**Calculated Debye temperature and longitudinal speed of sound of crystals that contain silicon**

The table below lists the calculated Debye temperature and longitudinal speed of sound of 12 crystals that contain silicon. All values were obtained with vdW-DF-C09 in SIESTA.

| crystal | elastic Debye temperature (K) | longitudinal speed of sound (km/s) |
|---|---|---|
| LiGaSi (half-Heusler) | 478 | 6.023 |
| Sr2SiO4 (I4/mmm) | 586 | 6.972 |
| Cd2Si (antifluorite) | 202 | 3.751 |
| SiSn (zinc blende) | 307 | 4.801 |
| CaSiF6 (Fm-3m) | 449 | 6.550 |
| SiGe (zinc blende) | 450 | 6.303 |
| CdMoSiO6 (P312) | 479 | 6.387 |
| Li2SiTe3 (Imm2) | 170 | 3.230 |
| Sr3SiO (Pm-3m) | 368 | 5.259 |
| Ni3Si (Cu3Au type) | 561 | 6.816 |
| Si2GeSn (P-4m2) | 366 | 5.477 |
| HfPtSi (half-Heusler) | 308 | 4.816 |

At the upper end of the longitudinal speed of sound column stands Sr2SiO4 with 6.972 km/s. At the lower end stands Li2SiTe3 with 3.230 km/s. There is a general tendency for the longitudinal speed of sound to be higher in crystals whose Debye temperature is higher. Against this trend, LiGaSi has a higher Debye temperature than CaSiF6 (478 K versus 449 K), and still the longitudinal speed of sound of LiGaSi is lower: 6.023 km/s against 6.550 km/s.